What follows is a table of 6 crystals of three elements together with their minimum direct gaps. The values are not measured but calculated, using HSE06+D3(BJ) as implemented in the unnamed plane-wave code. All structures had first been relaxed with r2SCAN+D3(BJ), and the present calculations were carried out on these relaxed structures. Unlike the other columns, the mean atomic mass requires no calculation of this kind, since it is fixed by the formula alone.

```
crystal   structure  minimum direct gap (eV)  mean atomic mass (u)
H8C13O         P2/c                     3.35                   8.2
LiC2N3         Cmcm                     5.47                  12.2
Te6H2C7         P-1                     1.06                  56.8
Zn2In2S5        R3m                     0.90                  57.9
ZrHfS4        P-3m1                     2.36                  66.3
TiGeTe6        C2/m                     0.75                 110.8
```

Among these crystals the minimum direct gap is largest for LiC2N3, at 5.47 eV, and smallest for TiGeTe6, at 0.75 eV. The mean atomic mass and the minimum direct gap tend to run in opposite directions: where the mean atomic mass is higher, the minimum direct gap is mostly smaller. Compare LiC2N3 and H8C13O. Although the mean atomic mass of LiC2N3 is higher (12.2 u against 8.2 u), its minimum direct gap (5.47 eV) is larger than the 3.35 eV of H8C13O.